The table lists bulk modulus and mean nearest-neighbour distance for 9 crystals that contain aluminium, calculated with GFN1-xTB in tblite. Unlike the other values, the mean atomic mass follows directly from the formula.

\begin{tabular}{lrrrr}
\hline
crystal & structure & mean atomic mass (u) & bulk modulus (GPa) & mean nearest-neighbour distance (Å) \\
\hline
Al3Ga3As5P & Cm & 58 & 63.0 & 2.4209 \\
Al2GaP3 & Imm2 & 36 & 66.2 & 2.4032 \\
Al2In2AsP3 & Pmm2 & 56 & 67.7 & 2.4290 \\
Al2Ga4As5P & Cm & 62 & 57.9 & 2.4337 \\
Al3Ga2InAs3P3 & Cm & 54 & 62.3 & 2.3981 \\
AlGa2BAs4 & Pm & 60 & 73.0 & 2.2717 \\
Al5InP6 & P31m & 36 & 69.6 & 2.4139 \\
Al2Ga2SbAs3 & R3m & 67 & 59.9 & 2.4612 \\
AlGa3SbAs3 & R3m & 73 & 58.1 & 2.4756 \\
\hline
\end{tabular}

Crystals with a larger mean nearest-neighbour distance tend to have a lower bulk modulus. Exceptions exist, among them Al2In2AsP3 and Al3Ga2InAs3P3. The mean nearest-neighbour distance of Al2In2AsP3 is larger (2.4290 Å versus 2.3981 Å), while its bulk modulus is higher (67.7 GPa versus 62.3 GPa). At the top in bulk modulus stands AlGa2BAs4 with 73.0 GPa, at the bottom Al2Ga4As5P with 57.9 GPa.